We ran WC calculations in ABINIT 10.8.3 for 11 crystals that contain carbon. The table shows the resulting densities of states near the Fermi level. The structures used here come from an earlier relaxation with PBEsol, which is another method. The column with mean atomic mass is not a result of the calculations. It follows directly from the formula.

```
crystal   structure  mean atomic mass (u)  DOS within 0.2 eV of the Fermi level (states/eV per atom)
ZrHfC2       P4/mmm                 73.43                                                       0.14
HfTiC2       P4/mmm                 62.59                                                       0.15
ScTaCO        P-6m2                 63.48                                                       0.15
KTi2PC         P4mm                 35.56                                                       0.29
HfNbC2       P4/mmm                 73.85                                                       0.30
WSiC2        Pmn2_1                 58.99                                                       0.47
Nb2C      CdI2 type                 65.94                                                       0.48
YNi2B2C      I4/mmm                 39.99                                                       0.48
CrMoCN         P3m1                 43.49                                                       0.48
LuNi2B2C     I4/mmm                 54.33                                                       0.51
HfCrC2       P4/mmm                 63.63                                                       0.54
```

Of all crystals in the table, HfCrC2 has the highest density of states near the Fermi level (0.54 states/eV per atom). ZrHfC2 has the lowest density of states near the Fermi level (0.14 states/eV per atom). The density of states near the Fermi level does not tell you much about the mean atomic mass here. We see no clear trend.